Band gaps of crystals of space group Cmc2_1

For 7 crystals of space group Cmc2_1, the table gives band gaps. The values come from PBE calculations that I run in PySCF 2.15.1. I relaxed the crystal structures beforehand with PBEsol, a different method from the one behind these values. No calculation goes into the mean atomic mass. The formula fixes it.

\begin{tabular}{lrr}
\hline
crystal & band gap (eV) & mean atomic mass (u) \\
\hline
Al2O3 & 4.31 & 20.4 \\
Si2SnC3 & 2.52 & 35.2 \\
Ge2N2O & 2.92 & 37.9 \\
HfSi2C3 & 0.16 & 45.1 \\
MoP2 & 0.00 & 52.6 \\
Al3SbAs2 & 1.47 & 58.8 \\
Ba2CdAs2 & 0.51 & 107.4 \\
\hline
\end{tabular}

The band gap and the mean atomic mass mostly run against each other. A larger band gap usually comes with a lower mean atomic mass. Against this tendency, Al3SbAs2 has a larger band gap than HfSi2C3 (1.47 eV against 0.16 eV) and yet a higher mean atomic mass (58.8 u against 45.1 u).